# Calculated lattice parameter a, minimum optical phonon frequency and maximum zone-centre phonon frequency without LO shift of crystals with the antifluorite structure

Below are 10 crystals with the antifluorite structure with their lattice parameter a, minimum optical phonon frequency and maximum zone-centre phonon frequency without LO shift. All values are calculated, with PET-OMat-S in UPET 0.3.1.

\begin{tabular}{lrrr}
\hline
crystal & a (Å) & min. optical phonon at Γ (cm⁻¹) & max. phonon at Γ, no LO shift (cm⁻¹) \\
\hline
Li2O & 4.63 & 440.6 & 525.1 \\
Cu2C & 4.97 & 207.6 & 334.4 \\
Mg2C & 5.46 & 362.4 & 363.5 \\
V2Ni & 5.58 & 216.6 & 226.0 \\
Al2Cu & 5.77 & 255.7 & 271.9 \\
Ti2Ni & 5.84 & 211.3 & 241.5 \\
Hg2Pt & 6.53 & 79.9 & 107.9 \\
Na2S & 6.57 & 178.5 & 189.9 \\
Ag2Pb & 6.74 & 74.1 & 111.0 \\
Al2Pb & 6.92 & 129.4 & 159.7 \\
\hline
\end{tabular}

I find that a higher maximum zone-centre phonon frequency without LO shift usually goes with a smaller lattice parameter a here. I note Al2Pb and Hg2Pt as one departure from the rule. The maximum zone-centre phonon frequency without LO shift of Al2Pb (159.7 cm⁻¹) is higher than that of Hg2Pt (107.9 cm⁻¹), and still its lattice parameter a, 6.92 Å, is larger than 6.53 Å. In this table the largest lattice parameter a belongs to Al2Pb, with 6.92 Å, and the smallest lattice parameter a to Li2O, with 4.63 Å.